**Table of formation energy, lattice parameter a and minimum direct gap: crystals of space group P4_12_12 that contain oxygen**

The table gives formation energy, lattice parameter a and minimum direct gap for 6 crystals of space group P4_12_12 that contain oxygen, calculated with r2SCAN in VASP 6.6.1.

| crystal | formation energy (eV/atom) | a (Å) | minimum direct gap (eV) |
|---|---|---|---|
| LiScO2 | -3.107 | 5.60 | 4.8 |
| SiO2 | -3.051 | 4.99 | 6.3 |
| GeO2 | -1.770 | 4.98 | 4.1 |
| LiAlO2 | -3.022 | 5.15 | 5.5 |
| TiO2 | -3.223 | 5.91 | 3.8 |
| TeO2 | -1.126 | 4.83 | 3.5 |

Lattice parameter a and formation energy tend to move in opposite directions in this table. An exception is LiAlO2. Its lattice parameter a, 5.15 Å, is larger than that of SiO2, 4.99 Å, but its formation energy, -3.022 eV/atom, is higher than the -3.051 eV/atom of SiO2. Of all entries, TiO2 has the largest lattice parameter a (5.91 Å) and TeO2 the smallest (4.83 Å). SiO2 and GeO2 have nearly the same lattice parameter a, 4.99 Å and 4.98 Å, but clearly different formation energies, -3.051 eV/atom and -1.770 eV/atom.